Here we look at 17 crystals that contain copper. Their Fermi velocity and density of states near the Fermi level were calculated with PBEsol, using Elk, and are collected in the table. These calculations start from structures that had already been relaxed with r2SCAN. The mean atomic mass is taken from the formula, not computed in the calculations.

| crystal | structure | mean Fermi velocity (×10⁵ m/s) | mean atomic mass (u) | DOS within 0.2 eV of the Fermi level (states/eV per atom) |
|---|---|---|---|---|
| TiCu2W | P4mm | 2.211 | 89.7 | 1.115 |
| CuRu3 | Pmm2 | 2.812 | 91.7 | 1.218 |
| TaCuRu2 | Heusler | 2.982 | 111.7 | 1.282 |
| Nb2CuRu | P4/mmm | 3.035 | 87.6 | 0.827 |
| TiCu | P4/nmm | 3.820 | 55.7 | 0.621 |
| CuO | rock salt | 4.705 | 39.8 | 0.724 |
| MgScCu2 | Heusler | 5.006 | 49.1 | 0.677 |
| ZrCuHg2 | F-43m | 5.686 | 139.0 | 0.417 |
| TaAl2Cu | P4/mmm | 6.486 | 74.6 | 0.260 |
| SrCuO2 | P4/mmm | 6.682 | 45.8 | 0.181 |
| AlCu | CsCl type | 8.891 | 45.3 | 0.315 |
| Cu2AuSn | P-6m2 | 9.332 | 110.7 | 0.435 |
| Cu2AgSn | P-6m2 | 9.333 | 88.4 | 0.417 |
| AlCu3 | Pmmm | 10.099 | 54.4 | 0.284 |
| CuAu | P4/mmm | 10.772 | 130.3 | 0.312 |
| AlCu3 | Fm-3m | 11.776 | 54.4 | 0.267 |
| In2Cu | antifluorite | 12.569 | 97.7 | 0.344 |

If we order the crystals by Fermi velocity, the density of states near the Fermi level mostly falls along the list. Check In2Cu and SrCuO2 for yourself. In2Cu has the higher Fermi velocity (12.569 ×10⁵ m/s, against 6.682 ×10⁵ m/s for SrCuO2), yet its density of states near the Fermi level (0.344 states/eV per atom) is higher than that of SrCuO2 (0.181 states/eV per atom). Look at TaCuRu2 (Fermi velocity 2.982 ×10⁵ m/s, density of states near the Fermi level 1.282 states/eV per atom) and Nb2CuRu (Fermi velocity 3.035 ×10⁵ m/s, density of states near the Fermi level 0.827 states/eV per atom): close in the one, clearly apart in the other. The highest Fermi velocity in the table is that of In2Cu, at 12.569 ×10⁵ m/s. At the other end stands TiCu2W, with 2.211 ×10⁵ m/s.